In this example we computed the maximum atomic spin moment and maximum gap near the Fermi level of 10 point defects in crystals that contain oxygen. Every calculation used PBEsol and was run in ABINIT. Before these calculations, the crystal structures had been relaxed with PBE.

```
crystal  crystal structure                        defect  max. spin moment of an atom (μB)  max. gap near the Fermi level (eV)
ScPO4                  I-4    Pb-doped, cell of 24 atoms                             0.160                                4.07
HfSi3O8               P2/m                       12.5% N                             0.365                                0.80
SiO2              I4_1/amd                         25% N                             0.394                                4.23
MgSiO3                C2/m    Ag-doped, cell of 30 atoms                             0.400                                2.38
ZrO2                P2_1/c                        25% Nb                             0.493                                2.91
Ta2O5                 Cmmm                         20% N                             0.640                                0.54
LiAlO2            P4_12_12                       12.5% N                             0.683                                2.96
Si2GeO6                 C2                       16.7% N                             0.726                                2.92
LiNbO3                 R-3  Nb vacancy, cell of 39 atoms                             0.758                                2.64
NbPO5               P4/nmm   P vacancy, cell of 27 atoms                             0.861                                2.18
```

The largest maximum atomic spin moment in the table belonged to the P vacancy in NbPO5, with 0.861 μB, and the smallest to Pb-doped ScPO4, with 0.160 μB. We also compared the maximum gap near the Fermi level with the maximum atomic spin moment, but in this table the two showed no clear relation.